# Maximum zone-centre phonon frequency without LO shift and density across crystals of space group P4/mmm, as calculated

Each of the 12 crystals of space group P4/mmm in this table has its maximum zone-centre phonon frequency without LO shift and density from a SevenNet-l3i5+D3(BJ) calculation run in SevenNet 0.13.0.

```
crystal      max. phonon at Γ, no LO shift (cm⁻¹)  density (g/cm³)
Rb2CaH2Cl2                                 979.24            2.343
La2ScAlS6                                  517.67            4.240
SrCaZr2O6                                  838.45            4.692
Mg2ZrHfO6                                  849.31            5.055
La2ScAlSe6                                 413.53            5.576
SrCaSn2O6                                  786.74            5.705
NaMg2Ta3O10                                907.23            5.731
La2ScAlO6                                  752.95            6.139
BaCaSn2O6                                  776.66            6.146
NaLiTa2O6                                  904.59            6.547
La2LuAlO6                                  808.96            7.440
LaAl2BiO6                                  704.15            7.657
```

No clear link between maximum zone-centre phonon frequency without LO shift and density emerges from these rows.

These results say nothing about whether each crystal can be made. Some of them have so far existed only on paper.